The table gives calculated values for 9 films that contain oxygen. It shows the density of states near the Fermi level, work function, maximum atomic spin moment and mean nearest-neighbour distance. We used PBE in VASP 6.6.1 for all of them.

```
crystal         crystal structure                     film  DOS within 0.2 eV of the Fermi level (states/eV per atom)  work function (eV)  max. spin moment of an atom (μB)  mean nearest-neighbour distance (Å)
Ce2BiO2(101)               I4/mmm                    7.7 Å                                                        2.1               2.254                               0.7                                 2.46
Eu2O3(0001)                 P-3m1                   11.9 Å                                                        1.5               5.286                               6.1                                 2.34
MgCu2O3(010)                 Pmmn                    4.8 Å                                                        0.7               5.543                               0.2                                 2.03
MnO(110)                rock salt                    9.4 Å                                                        0.6               3.436                               4.4                                 2.13
NiO(001)                rock salt                    8.4 Å                                                        0.5               4.400                               1.5                                 2.08
VO2(100)                 P4_2/mnm                    9.2 Å                                                        0.4               5.769                               1.4                                 1.84
Mg3Ni2O5(0001)                  –  11 Å, Ni at the surface                                                        0.4               4.813                               1.5                                 2.03
LiFeO2(001)              I4_1/amd                    4.2 Å                                                        0.3               4.848                               3.6                                 2.02
ZnNiO2(001)                     –   8 Å, Zn at the surface                                                        0.1               3.848                               1.5                                 2.10
```

- The work function and the mean nearest-neighbour distance tend to move in opposite directions. A crystal with a larger work function usually has a smaller mean nearest-neighbour distance.
- The trend does not hold for Eu2O3(0001) and NiO(001). Eu2O3(0001) has a work function of 5.286 eV and NiO(001) one of 4.400 eV. Still, the mean nearest-neighbour distance of Eu2O3(0001) is larger: 2.34 Å against 2.08 Å.
- The largest work function belongs to VO2(100), with 5.769 eV. The smallest work function belongs to Ce2BiO2(101), with 2.254 eV.